This table gives 14 crystals that contain manganese with their net spin moments per atom, calculated in SIESTA with PBEsol. Relaxation of the structures was done earlier, with PBE. Mean atomic mass is taken from the formula alone.

```
crystal	structure	net moment per atom (μB)	mean atomic mass (u)
NaMn2InTe4	I-42m	0.00	95
MnCoCu3Pd3	Pmm2	0.86	78
NbMnP	Pnma	0.35	60
MgMnSe2	R3m	1.25	59
MnFeNi6	P4/mmm	1.23	58
Mn2CoNi	P2/m	1.60	57
MnFeNi	I4mm	1.25	56
Mn2ZnAl	P4/mmm	1.33	51
Mn3Al6NiCu2	P2/m	0.53	43
MnSi	P2_13	0.48	42
MnZnNiO4	Imma	0.14	35
Mn2AlAgO6	P4/mmm	0.60	34
Mn4O5	Cmcm	1.93	33
MnBe12	I4/mmm	0.11	13
```

In this set, mean atomic mass does not follow net spin moment per atom in any clear way. The largest net spin moment per atom belongs to Mn4O5 (1.93 μB), the smallest net spin moment per atom to NaMn2InTe4 (0.00 μB).